A table of crystals of four elements with their Young's modulus, longitudinal speed of sound, elastic constant C11 and Debye temperature

Each row is one of 11 crystals of four elements. The Young's modulus, longitudinal speed of sound, elastic constant C11 and Debye temperature come from calculations with MACE-MPA-0. The program was MACE 0.3.16.

| crystal | structure | Young's modulus (GPa) | longitudinal speed of sound (km/s) | C11 (GPa) | elastic Debye temperature (K) |
|---|---|---|---|---|---|
| Al3NiIrRu | P4mm | 273.59 | 6.1 | 330.3 | 483 |
| AlWMoC | P3m1 | 250.64 | 5.8 | 355.6 | 435 |
| Sr2TiSnO6 | P4/mmm | 231.99 | 7.1 | 281.4 | 577 |
| NaNdZr2O6 | Fm-3m | 206.08 | 7.3 | 337.5 | 537 |
| MnCdCoSi | P4mm | 154.78 | 5.0 | 180.4 | 390 |
| YTaNi2Sn2 | R3m | 140.96 | 4.6 | 192.0 | 306 |
| Ta4AlTe4Se4 | F-43m | 73.27 | 3.6 | 97.1 | 213 |
| Ni6Pt2Si3Ge | P3m1 | 64.03 | 4.1 | 255.3 | 219 |
| BaCa3Sb2O | I4mm | 61.29 | 4.1 | 78.6 | 259 |
| Al4Bi2SbAs | P-4m2 | 53.28 | 3.9 | 78.0 | 215 |
| BaPbSO6 | F-43m | 37.07 | 3.1 | 80.0 | 215 |

The highest Young's modulus belongs to Al3NiIrRu, with 273.59 GPa. The lowest Young's modulus belongs to BaPbSO6, with 37.07 GPa. Here Young's modulus and elastic constant C11 mostly rise together. A higher Young's modulus usually comes with a higher elastic constant C11. MnCdCoSi is an exception. Its Young's modulus is higher than that of Ni6Pt2Si3Ge (154.78 GPa against 64.03 GPa). Yet its elastic constant C11 is lower: 180.4 GPa against 255.3 GPa.